Listed below are the band gaps of 7 crystals of space group R3, as calculated with PBE in CP2K. The crystal structures had previously been relaxed with rev-vdW-DF2. Unlike the other quantities, the mean atomic mass was not calculated but derived from the formula.

```
crystal    band gap (eV)  mean atomic mass (u)
ZrHfPtSe6           0.62                   104
ZrTiPtSe6           0.28                    90
CrRuCl6             0.00                    46
TiMnI6              0.32                   108
MnCrCl6             0.00                    40
ZrPtSnSe6           0.44                    98
ZrPtMoSe6           0.00                    95
```

A broad positive relation between mean atomic mass and band gap is seen: the crystals with a higher mean atomic mass mostly show a larger band gap. The tendency does not hold for TiMnI6 and ZrHfPtSe6. With a mean atomic mass of 108 u, TiMnI6 exceeds ZrHfPtSe6 (104 u), but its band gap, 0.32 eV, is smaller than that of ZrHfPtSe6, 0.62 eV.